Crystals of space group Cm: formation energy, longitudinal speed of sound, shear modulus and Debye temperature

We calculated the formation energy, longitudinal speed of sound, shear modulus and Debye temperature of 9 crystals of space group Cm with PET-OMAD-S. The calculations were run in UPET 0.3.1. The results are in the table.

| crystal | formation energy (eV/atom) | longitudinal speed of sound (km/s) | shear modulus (GPa) | elastic Debye temperature (K) |
|---|---|---|---|---|
| TaReWP3 | -0.5785 | 5.577 | 112.79 | 412.5 |
| Si4Ge5Sn2C | 0.1583 | 5.191 | 41.00 | 351.9 |
| MgCdSeS | -0.9518 | 4.223 | 15.10 | 220.3 |
| In2IBr | -0.6299 | 2.377 | 8.92 | 131.9 |
| Al3Ga3InAs7 | -0.3376 | 4.808 | 34.04 | 311.7 |
| MgZn3Hg2Se6 | -0.5852 | 3.562 | 17.08 | 192.3 |
| Al3Ga3As2N4 | -0.6595 | 6.931 | 77.40 | 544.8 |
| SiGe3Sn2N8 | -0.1744 | 7.782 | 141.62 | 691.4 |
| Al8AsP7 | -0.2797 | 6.991 | 36.24 | 458.4 |

There is a trend in the table. Crystals with a higher longitudinal speed of sound tend to have a higher Debye temperature. Al8AsP7 does not fit the trend when compared with Al3Ga3As2N4. It has the higher longitudinal speed of sound of the two (6.991 km/s and 6.931 km/s). However, its Debye temperature is lower (458.4 K and 544.8 K). In the table, the longitudinal speed of sound ranges from 2.377 km/s for In2IBr to 7.782 km/s for SiGe3Sn2N8. So SiGe3Sn2N8 has the highest longitudinal speed of sound and In2IBr the lowest longitudinal speed of sound.